Here you will find calculated values of the distance to the site's neighbours and change in volume per atom for 11 point defects in crystals that contain selenium. The calculations were done with rVV10 in the unnamed code.

\begin{tabular}{lrrrr}
\hline
crystal & crystal structure & defect & mean distance to neighbours (Å) & change in volume (\%) \\
\hline
SnSe2 & CdI2 type & Si-doped, cell of 27 atoms & 2.49 & -2.9 \\
SnPbTeSe & R3m & Cu-doped, cell of 28 atoms & 3.12 & -2.3 \\
InSe & R3m & 12.5\% Al & 2.54 & -2.1 \\
Bi3SbTe5Se & R3m & As-doped, cell of 40 atoms & 2.92 & -0.6 \\
Pt5Te2Se8 & P-3m1 & S-doped, cell of 45 atoms & 2.52 & -0.4 \\
NbSe2 & P6\_3/mmc & Cl-doped, cell of 24 atoms & 2.64 & -0.2 \\
TiSe5 & Cmcm & 5\% Bi & 2.94 & 0.7 \\
W3MoSe8 & P-6m2 & I-doped, cell of 48 atoms & 2.84 & 0.8 \\
PdSe2 & Pa-3 & 6.25\% Bi & 2.76 & 1.7 \\
MoSe2 & P6\_3/mmc & Pt-doped, cell of 24 atoms & 2.60 & 1.9 \\
GaInSeS & P-6m2 & 25\% Pb & 2.93 & 3.0 \\
\hline
\end{tabular}

Of all crystals in the table, GaInSeS with 25% Pb has the largest change in volume per atom (3.0 %) and Si-doped SnSe2 the smallest (-2.9 %). There is no clear connection between the distance to the site's neighbours and the change in volume per atom among these crystals. As-doped Bi3SbTe5Se and GaInSeS with 25% Pb have nearly the same distance to the site's neighbours (2.92 Å and 2.93 Å), but clearly different values of the change in volume per atom: -0.6 % and 3.0 %.